**Computed work function and surface energy for films that contain zirconium**

All entries are calculated values: the work function and surface energy of 6 films that contain zirconium, computed with PBE using Quantum ESPRESSO.

```
crystal,crystal structure,film,work function (eV),surface energy (J/m²)
Zr2Si3Ge(001),C2/m,14.9 Å,4.21,1.25
ZrHf3O8(010),Immm,3.4 Å,5.83,1.96
ZrTiN2(100),Pmmn,4.6 Å,3.47,2.35
ZrHf3N4(100),Imm2,6.3 Å,3.91,2.42
ZrTi4N5(001),Immm,15.3 Å,3.01,2.57
ZrTaC2(10-10),R-3m,3.7 Å,3.16,2.81
```

With 2.81 J/m², ZrTaC2(10-10) has the highest surface energy of all entries, whereas the surface energy of Zr2Si3Ge(001), 1.25 J/m², is the lowest. Work function and surface energy are negatively correlated in this set: crystals whose work function is larger mostly have a lower surface energy. ZrHf3O8(010) and Zr2Si3Ge(001) run counter to this tendency. With 5.83 eV, ZrHf3O8(010) has a larger work function than Zr2Si3Ge(001) with 4.21 eV, but a higher surface energy: 1.96 J/m² compared with 1.25 J/m².